Work function and surface energy for a set of films that contain selenium

Using GPAW with local orbitals with PBEsol, we obtained the work function and surface energy of 10 films that contain selenium, listed below.

| crystal | crystal structure | film | work function (eV) | surface energy (J/m²) |
|---|---|---|---|---|
| SbSe3(100) | P4/mmm | 11.6 Å | 4.7 | 0.246 |
| CdSnSe2(110) | P4/mmm | 11.6 Å | 4.3 | 0.355 |
| AgSe(110) | zinc blende | 12.4 Å | 5.9 | 0.355 |
| GeSe2(110) | Pa-3 | 7.2 Å | 4.6 | 0.383 |
| Bi2Sb2Te5Se(010) | Cm | 6.4 Å | 4.5 | 0.519 |
| MgCuSe2(100) | Pmn2_1 | 6.0 Å | 5.5 | 0.559 |
| Pb6Te3Se2S(010) | C2/m | 6.6 Å | 4.2 | 0.600 |
| Sn3Te2Se(10-10) | P-3m1 | 3.8 Å | 4.1 | 0.620 |
| Sn2SeS(11-20) | R-3m | 6.2 Å | 4.1 | 0.642 |
| NaNbSe2(11-20) | P6_3/mmc | 8.8 Å | 3.7 | 1.170 |

Crystals with a larger work function tend to have a lower surface energy. The trend does not hold for MgCuSe2(100) and CdSnSe2(110). Although MgCuSe2(100) has the larger work function (5.5 eV versus 4.3 eV), its surface energy of 0.559 J/m² is higher than the 0.355 J/m² of CdSnSe2(110).